### Point defects in crystals that contain oxygen and their calculated change in volume per atom, maximum gap near the Fermi level and distance to the site's neighbours

r2SCAN calculations with GPAW were performed for 11 point defects in crystals that contain oxygen, and the resulting change in volume per atom, maximum gap near the Fermi level and distance to the site's neighbours are given in the table.

```
crystal,crystal structure,defect,change in volume (%),max. gap near the Fermi level (eV),mean distance to neighbours (Å)
MgO,rock salt,12.5% F,6.36,4.654,2.21
YScO3,R3c,16.7% Cl,15.28,4.495,2.69
Zr3TiO8,I-42m,"Cl-doped, cell of 24 atoms",7.17,3.062,2.58
Ba3HfTi2O9,Pmm2,"Cl-doped, cell of 30 atoms",6.31,2.712,2.48
ZrO2,P4_2/nmc,25% Ag,0.38,2.411,2.02
SnO2,P4_2/mnm,"Zr-doped, cell of 24 atoms",0.96,2.348,2.09
Bi2O3,P31c,12.5% Cd,-0.96,2.119,2.29
ScTaPb2O6,Pmm2,16.7% Cl,24.32,1.999,2.85
GeSnO4,Cmmm,25% Ta,3.45,1.988,2.03
Si2GeSnO8,Pm,12.5% F,13.40,1.563,2.19
ZnO,zinc blende,6.25% N,-0.08,0.896,1.93
```

Crystals with a larger change in volume per atom tend to show a larger distance to the site's neighbours as well. This tendency is not followed by GeSnO4 with 25% Ta and Bi2O3 with 12.5% Cd. Although the change in volume per atom of GeSnO4 with 25% Ta is larger (3.45 % against −0.96 %), its distance to the site's neighbours of 2.03 Å is smaller than the 2.29 Å of Bi2O3 with 12.5% Cd. Si2GeSnO8 with 12.5% F and Cl-doped Ba3HfTi2O9 do not follow the tendency either. With 13.40 % against 6.31 %, the change in volume per atom of Si2GeSnO8 with 12.5% F is larger, but its distance to the site's neighbours is smaller (2.19 Å against 2.48 Å). The upper end of the distance to the site's neighbours range is occupied by ScTaPb2O6 with 16.7% Cl (2.85 Å) and the lower end by ZnO with 6.25% N (1.93 Å). The 3 crystals that contain tin show a mean distance to the site's neighbours of 2.10 Å, compared with 2.38 Å for the remaining ones.